## Debye temperature and estimated Vickers hardness computed for crystals of space group Imm2 that contain tin

We calculate the Debye temperature and estimated Vickers hardness of 10 crystals of space group Imm2 that contain tin with MACE-MPA-0 in MACE 0.3.16, and the following table reports the results. Unlike the other columns, the mean atomic mass requires no calculation, since the formula determines it.

| crystal | mean atomic mass (u) | elastic Debye temperature (K) | estimated Vickers hardness (GPa) |
|---|---|---|---|
| SiSn | 73.40 | 226.6 | 2.7 |
| SiGe5Sn4 | 86.61 | 216.2 | 3.0 |
| Ge5Sn3C2 | 74.33 | 229.1 | 3.1 |
| Si4Ge3Sn3 | 68.64 | 255.0 | 3.4 |
| Si2Ge3Sn | 65.46 | 299.1 | 4.6 |
| GeSn3C2 | 75.46 | 290.3 | 5.3 |
| Ge9Sn | 77.24 | 297.5 | 5.4 |
| Si5Sn | 43.19 | 412.9 | 5.9 |
| Ge3Sn3N8 | 49.01 | 545.5 | 14.6 |
| Si4SnC5 | 29.11 | 826.5 | 20.3 |

As a rule, though not without exception, the crystals with the higher estimated Vickers hardness also show the higher Debye temperature. Compare SiGe5Sn4 with SiSn. The estimated Vickers hardness of SiGe5Sn4 is higher (3.0 GPa against 2.7 GPa), while its Debye temperature is lower (216.2 K against 226.6 K). For the estimated Vickers hardness, Si4SnC5 marks the upper end of the table at 20.3 GPa, and SiSn marks the lower end at 2.7 GPa.